### Table of defect formation energy, maximum shift of a host atom and outward shift of the neighbours for point defects in crystals that contain magnesium

Here I collect 7 point defects in crystals that contain magnesium and give their defect formation energy, maximum shift of a host atom and outward shift of the neighbours, each calculated with MACE-MPA-0 using MACE.

| crystal | crystal structure | defect | defect formation energy (eV) | max. shift of a host atom (Å) | mean outward shift of neighbours (Å) |
|---|---|---|---|---|---|
| MgZn4CdO6 | P3m1 | Mg-on-Zn antisite (site 4 of 4), cell of 36 atoms | −2.40 | 0.04 | −0.018 |
| CaMgO4 | P2_1/c | Ca-on-Mg antisite, cell of 24 atoms | −0.55 | 0.17 | 0.158 |
| Mg2SiSnN4 | I-4 | Si-on-Mg antisite (site 1 of 2), cell of 32 atoms | 1.62 | 0.26 | −0.261 |
| CaMgZnO3 | P3m1 | Zn vacancy, cell of 23 atoms | 4.63 | 0.31 | 0.295 |
| Ca2Mg4AsN3 | Cm | As vacancy, cell of 49 atoms | 2.09 | 0.59 | −0.046 |
| CaMg5Te6 | Cm | Te vacancy (site 2 of 6), cell of 23 atoms | 3.69 | 0.70 | −0.509 |
| MgCd5Te3S3 | Pm | S vacancy (next to 4 Cd), cell of 23 atoms | 2.70 | 0.86 | −0.046 |

The highest defect formation energy in the table belongs to the Zn vacancy in CaMgZnO3, at 4.63 eV, and the lowest to the Mg-on-Zn antisite in MgZn4CdO6, at −2.40 eV. Crystals with a higher defect formation energy mostly have a larger maximum shift of a host atom as well. The tendency does not hold for the Zn vacancy in CaMgZnO3 and the S vacancy in MgCd5Te3S3. The defect formation energy of the Zn vacancy in CaMgZnO3 is 4.63 eV and that of the S vacancy in MgCd5Te3S3 is 2.70 eV, but the maximum shift of a host atom of the Zn vacancy in CaMgZnO3, 0.31 Å, is smaller than the 0.86 Å of the S vacancy in MgCd5Te3S3. I treat the defects as neutral and give their energies for exchange of atoms with the pure elements.